Elastic constant C12, elastic constant C11 and minimum optical phonon frequency of crystals of space group P4/mmm

The table lists elastic constant C12, elastic constant C11 and minimum optical phonon frequency for 13 crystals of space group P4/mmm, calculated with PBEsol in the unnamed code.

| crystal | C12 (GPa) | C11 (GPa) | min. optical phonon at Γ (cm⁻¹) |
|---|---|---|---|
| ScAlBi2O6 | 131.49 | 318 | −274.72 |
| SrFeO2 | 64.48 | 257 | −246.05 |
| Ca3MgO4 | 65.65 | 230 | −62.65 |
| In6Ni | 46.21 | 84 | 14.93 |
| NbCu6Mo | 81.32 | 316 | 27.76 |
| BaNaTa2O6 | 172.12 | 341 | 59.68 |
| Ta3WMo2 | 176.52 | 400 | 70.53 |
| TaAl6W | 143.90 | 219 | 104.57 |
| TaCo2Ir | 253.28 | 464 | 127.69 |
| Ti2TaNbC4 | 200.54 | 589 | 134.48 |
| Ti3Al2W | 127.31 | 205 | 144.40 |
| Ta2NbVC4 | 137.71 | 713 | 146.47 |
| ZrVB2 | 171.45 | 331 | 202.76 |

Of all entries, Ta2NbVC4 has the highest elastic constant C11 and In6Ni the lowest elastic constant C11, at 713 GPa and 84 GPa. On the whole, the elastic constant C11 is higher where the elastic constant C12 is higher.

Compared with Ta2NbVC4, BaNaTa2O6 has the higher elastic constant C12 (172.12 GPa against 137.71 GPa), yet its elastic constant C11 of 341 GPa is lower than the 713 GPa of Ta2NbVC4. Mean elastic constant C11: 539 GPa for the 3 crystals that contain niobium, 285 GPa for the rest.

The table gives imaginary frequencies as negative values. Any such value means that the structure is not stable in this form.